For 7 crystals of space group P-6m2 that contain bromine, the band gap and lattice parameter a were calculated with r2SCAN, using GPAW 26.7.0, and are collected in the table that follows.

| crystal | band gap (eV) | a (Å) |
|---|---|---|
| Sr2IBrCl2 | 3.50 | 5.016 |
| Ca2PBr | 1.68 | 5.043 |
| Zn2PBr | 0.00 | 4.316 |
| Sr2IBr3 | 3.60 | 5.286 |
| Cd2AsBr | 0.00 | 4.098 |
| Cs3Br2F | 4.75 | 4.621 |
| Mg2PBr | 1.31 | 4.595 |

A larger band gap is generally accompanied by a larger lattice parameter a in this table. The tendency does not hold in every case. Compare Cs3Br2F and Ca2PBr: the former has the larger band gap (4.75 eV against 1.68 eV), but its lattice parameter a is smaller (4.621 Å against 5.043 Å). The lattice parameter a ranges from 4.098 Å for Cd2AsBr to 5.286 Å for Sr2IBr3.